### Mean nearest-neighbour distance and work function for a set of sheets that contain selenium

Set out below are the mean nearest-neighbour distance and work function of 15 sheets that contain selenium. Every value was calculated with GPAW, using r2SCAN.

| crystal | mean nearest-neighbour distance (Å) | work function (eV) |
|---|---|---|
| Fe2SeS | 2.19 | 4.7 |
| CuSe | 2.43 | 5.9 |
| MoSeS | 2.45 | 4.9 |
| MoSnSe2S2 | 2.49 | 5.7 |
| TaSnSeS3 | 2.49 | 5.4 |
| Ti2Se3S | 2.51 | 5.5 |
| ReMoSe4 | 2.51 | 4.4 |
| TiReSe4 | 2.51 | 5.4 |
| TiSnSe2S2 | 2.52 | 6.2 |
| MoSe2 | 2.53 | 4.7 |
| ReTeSe | 2.57 | 4.2 |
| Ga2Te2Se | 2.71 | 5.3 |
| GeSn2Te4Se2 | 2.76 | 5.4 |
| HfSn2Te4Se2 | 2.80 | 5.4 |
| ZrSn2Te4Se2 | 2.81 | 5.4 |

The work function ranges from 4.2 eV for ReTeSe to 6.2 eV for TiSnSe2S2. One looks in vain here for a systematic link between the mean nearest-neighbour distance and the work function.